Using VASP 6.6.1 at the LDA level, we obtain the minimum optical phonon frequency and volume per atom of 10 crystals that contain tungsten, listed in the table.

| crystal | min. optical phonon at Γ (cm⁻¹) | volume per atom (Å³) |
|---|---|---|
| Al4CuW (I4/mmm) | 57.53 | 17.15 |
| TiWO5 (I4mm) | −180.56 | 17.09 |
| Ta2W (CdI2 type) | 125.57 | 16.58 |
| TaAl2W (P4/mmm) | 73.85 | 15.44 |
| WMo3 (Fm-3m) | 175.28 | 15.18 |
| NiW3 (Fm-3m) | 103.70 | 14.32 |
| TiNiWMo (F-43m) | 144.25 | 13.95 |
| W3Si4Ge2 (C2/m) | 123.00 | 13.72 |
| V3W (Fm-3m) | 211.89 | 13.29 |
| CrWSi4 (Cmmm) | 184.11 | 12.46 |

The largest value of the volume per atom belongs to Al4CuW (17.15 Å³) and the smallest to CrWSi4 (12.46 Å³). The minimum optical phonon frequency and the volume per atom tend to run in opposite directions: where the minimum optical phonon frequency is higher, the volume per atom is usually smaller. A case that does not fit is the comparison of WMo3 (minimum optical phonon frequency 175.28 cm⁻¹, volume per atom 15.18 Å³) with W3Si4Ge2 (minimum optical phonon frequency 123.00 cm⁻¹, volume per atom 13.72 Å³), where the higher minimum optical phonon frequency is accompanied by a larger volume per atom. We list imaginary phonon frequencies as negative numbers. Any negative entry therefore means that the structure is unstable in the given form.